The following table contains the band gaps of 9 crystals of three elements. These values were obtained by calculation with mBJ+SOC, run in VASP. Relaxation of the crystal structures had been carried out beforehand with PBEsol. The mean atomic mass was determined from the chemical formula and not from the calculations.

| crystal | structure | band gap (eV) | mean atomic mass (u) |
|---|---|---|---|
| Ge2SeS | R-3m | 0.00 | 64.1 |
| Pb2SeS | R-3m | 0.47 | 131.4 |
| BaTiSe3 | P3m1 | 0.91 | 84.4 |
| NaYbTe2 | R-3m | 1.54 | 112.8 |
| Rb2PdCl6 | Fm-3m | 2.05 | 54.5 |
| Cs2PdCl6 | Fm-3m | 2.20 | 65.0 |
| GeSiC2 | P-4m2 | 2.35 | 31.2 |
| Si3SnC4 | P-43m | 2.39 | 31.4 |
| BaTiO3 | P3m1 | 2.87 | 46.6 |

The largest band gap in the table was that of BaTiO3 (2.87 eV), and the smallest was that of Ge2SeS (0.00 eV). The table showed a tendency for the band gap to be smaller in crystals where the mean atomic mass was higher. Compared with Ge2SeS, NaYbTe2 had a higher mean atomic mass, 112.8 u against 64.1 u, and yet a larger band gap, 1.54 eV against 0.00 eV, contrary to the tendency. Splitting the table gave a mean band gap of 0.46 eV for the 3 crystals that contain selenium and of 2.23 eV for the others. For Ge2SeS and Cs2PdCl6, the mean atomic mass was close (64.1 u and 65.0 u), whereas the band gap was not: 0.00 eV for Ge2SeS and 2.20 eV for Cs2PdCl6.